### Computed defect formation energy and gap between filled and empty levels for oxygen interstitials

Listed below are the defect formation energy and gap between filled and empty levels of 12 oxygen interstitials. All values are calculated, with PBEsol as the method and VASP 6.6.1 as the program.

```
crystal    crystal structure                                                                     defect  defect formation energy (eV)  gap between filled and empty levels (eV)
Pb2BrClF2               P4mm                                           O interstitial, cell of 25 atoms                         0.941                                     2.604
GeSn3Te4                 R3m                                           O interstitial, cell of 33 atoms                        -0.917                                     0.000
Pb3SeS2                P-3m1                                           O interstitial, cell of 37 atoms                        -0.438                                     0.127
MgZn2O3               Cmc2_1                                           O interstitial, cell of 25 atoms                         1.491                                     1.556
Ga2InCuO4              P-6m2                                           O interstitial, cell of 33 atoms                        -0.491                                     0.000
K2TaNbO6              P4/mmm                                           O interstitial, cell of 31 atoms                         4.554                                     0.326
Si2N2O                Cmc2_1                                           O interstitial, cell of 31 atoms                         1.324                                     4.436
Te                    P3_121                                           O interstitial, cell of 28 atoms                        -0.579                                     0.022
Si3N4                  I-43d                                           O interstitial, cell of 57 atoms                         1.726                                     3.598
SiO2                P4_12_12                                           O interstitial, cell of 25 atoms                         1.772                                     4.468
ZnSe                   I-4m2  O interstitial, +1.2% biaxial strain in the (001) plane, cell of 33 atoms                         0.082                                     1.179
GaCu2BSe4                I-4                                           O interstitial, cell of 33 atoms                        -1.240                                     0.996
```

A distinction can be drawn between the 3 crystals that contain silicon, with a mean gap between filled and empty levels of 4.167 eV, and the rest, with 0.757 eV. Crystals with a higher defect formation energy tend to have a larger gap between filled and empty levels as well, although the relation is not strict. The comparison of the O interstitial in K2TaNbO6 with the O interstitial in Pb2BrClF2 runs against this tendency. Although the defect formation energy of the O interstitial in K2TaNbO6 is higher, at 4.554 eV compared with 0.941 eV, its gap between filled and empty levels of 0.326 eV is smaller than the 2.604 eV of the O interstitial in Pb2BrClF2.

Each defect is taken to be neutral, and its energy refers to exchange of atoms with the pure elements.